This table gathers calculated values of elastic constant C11 and elastic constant C33 for 9 crystals of four elements. The calculations used HSE06 and were run in the unnamed plane-wave code.

\begin{tabular}{lrrr}
\hline
crystal & structure & C11 (GPa) & C33 (GPa) \\
\hline
Zr3Al3NiCu2 & P-62m & 221.28 & 187.7 \\
Ca2AuBrO2 & R-3m & 99.44 & 112.7 \\
Al2GaSbAs2 & P3m1 & 123.89 & 136.5 \\
Zr3Al3Cu2Pt & P-62m & 228.54 & 215.0 \\
SrMnWO6 & P312 & 248.13 & 122.9 \\
Al4Co2RhRu & I4/mmm & 397.16 & 402.0 \\
MgZn3C4N8 & R-3m & 149.82 & 401.6 \\
GaIn3Sb2P2 & R3m & 103.19 & 115.1 \\
Zn2AlAuTe4 & I-42m & 70.85 & 70.3 \\
\hline
\end{tabular}

At the two ends of the elastic constant C11 range sit Al4Co2RhRu, with 397.16 GPa, and Zn2AlAuTe4, with 70.85 GPa. The elastic constant C11 and the elastic constant C33 broadly rise together: where the elastic constant C11 is higher, the elastic constant C33 is mostly higher. Compare SrMnWO6 and MgZn3C4N8: the elastic constant C11 is higher for SrMnWO6 (248.13 GPa against 149.82 GPa), while the elastic constant C33 of SrMnWO6 is lower (122.9 GPa against 401.6 GPa).